**Lattice parameter a, density, formation energy and density of states near the Fermi level across a set of crystals of space group P3m1 that contain carbon**

For 11 crystals of space group P3m1 that contain carbon, the table gives the lattice parameter a, density, formation energy and density of states near the Fermi level obtained from r2SCAN+rVV10 calculations in VASP.

| crystal | a (Å) | density (g/cm³) | formation energy (eV/atom) | DOS within 0.2 eV of the Fermi level (states/eV per atom) |
|---|---|---|---|---|
| ZrHfCN | 3.20 | 10.03 | -1.4627 | 0.284 |
| ZrTa3Al2C2 | 3.12 | 9.94 | -0.6523 | 0.320 |
| TiTaNb2C2 | 3.11 | 8.80 | -0.6343 | 0.612 |
| ZrNb3Al2C2 | 3.15 | 6.12 | -0.6329 | 0.372 |
| TaNb2MoC2 | 3.12 | 9.88 | -0.5103 | 0.344 |
| Si3C | 3.39 | 2.73 | 0.2776 | 0.190 |
| Si2Ge2SnC | 3.21 | 5.04 | 0.3615 | 0.234 |
| V2Ge2SnC | 3.02 | 6.19 | 0.4233 | 0.671 |
| NbSi2C3 | 2.87 | 4.70 | 0.4393 | 0.347 |
| SiGe5C2 | 3.72 | 4.77 | 1.0135 | 0.262 |
| Ge5PbC2 | 3.84 | 6.11 | 1.1573 | 0.331 |

- Crystals with a higher formation energy mostly have a lower density.
- With a formation energy of 1.1573 eV/atom, Ge5PbC2 exceeds Si3C (0.2776 eV/atom) in this respect, yet the density of Ge5PbC2, 6.11 g/cm³, is higher than that of Si3C, 2.73 g/cm³.
- The 3 crystals that contain zirconium have a mean formation energy of -0.9160 eV/atom, the others one of 0.3160 eV/atom.
- At 1.1573 eV/atom, the formation energy of Ge5PbC2 is the highest in the set. That of ZrHfCN, -1.4627 eV/atom, is the lowest.